Here are 9 crystals that contain bromine. Their band gap, volume per atom and formation energy were calculated with revPBE+D3(BJ) in CP2K.

| crystal | band gap (eV) | volume per atom (Å³) | formation energy (eV/atom) |
|---|---|---|---|
| Rb2InAgBrCl5 (I4mm) | 0.80 | 29.4 | -1.502 |
| Rb2InAgBr3Cl3 (Fmm2) | 0.52 | 30.9 | -1.451 |
| CsLiBrCl (P4/nmm) | 4.50 | 31.6 | -2.007 |
| Cs2LiAsBr6 (P4/mmm) | 0.00 | 32.3 | -1.428 |
| Cs2Li2Br3Cl (P4mm) | 4.48 | 32.7 | -1.970 |
| BaSbBr (Fmmm) | 0.00 | 37.1 | -1.352 |
| Rb2SnPbIBr5 (Pmmm) | 0.81 | 41.9 | -1.411 |
| CsPbI2Br (Pmmm) | 2.15 | 45.5 | -1.396 |
| CsPbI2Br (P4/mmm) | 1.21 | 47.9 | -1.409 |

The formation energy and the volume per atom tend to move together: higher formation energy, larger volume per atom. Compare Rb2InAgBrCl5 and CsLiBrCl: the formation energy of Rb2InAgBrCl5 is higher (-1.502 eV/atom against -2.007 eV/atom), while its volume per atom is smaller (29.4 Å³ against 31.6 Å³).

Cs2Li2Br3Cl and Rb2InAgBr3Cl3 go against the trend too. The formation energy is higher for Rb2InAgBr3Cl3 (-1.451 eV/atom against -1.970 eV/atom), but the volume per atom of Rb2InAgBr3Cl3 is smaller (30.9 Å³ against 32.7 Å³). The volume per atom averages 45.1 Å³ over the 3 crystals that contain lead and 32.3 Å³ over the rest. Expect band gaps from revPBE+D3(BJ) to be somewhat smaller than experiment.